For 11 films with (001) faces that contain carbon, the surface energy, density of states near the Fermi level and mean nearest-neighbour distance were calculated with r2SCAN, using the unnamed code, and the results are collected in the table.

```
crystal       crystal structure    film  surface energy (J/m²)  DOS within 0.2 eV of the Fermi level (states/eV per atom)  mean nearest-neighbour distance (Å)
PaC2(001)                I4/mmm  12.2 Å                    1.7                                                      0.910                                 1.68
ScC(001)              rock salt  18.5 Å                    1.5                                                      0.731                                 2.32
Ta2NbC3(001)               Immm   4.7 Å                    3.7                                                      0.577                                 2.18
Ta4NbC4(001)               I4/m   4.4 Å                    2.1                                                      0.469                                 2.15
Ta2VC3(001)                Immm   9.2 Å                    3.6                                                      0.422                                 2.10
Ti6CN5(001)                Cmmm  12.8 Å                    1.4                                                      0.364                                 2.08
NbC(001)              rock salt  11.2 Å                    1.5                                                      0.348                                 2.18
Hf3CN2(001)                Immm  14.5 Å                    2.7                                                      0.335                                 2.23
Si2C(001)                 Fd-3m  10.1 Å                    0.6                                                      0.234                                 1.98
TiC(001)              rock salt   8.6 Å                    1.8                                                      0.161                                 2.12
Hf2TiC3(001)             I4/mmm  13.5 Å                    1.7                                                      0.131                                 2.19
```

Sorting by surface energy does not put the mean nearest-neighbour distance values into any recognisable order. In the mean nearest-neighbour distance column, the top value is found for ScC(001) and the bottom value for PaC2(001), 2.32 Å and 1.68 Å respectively.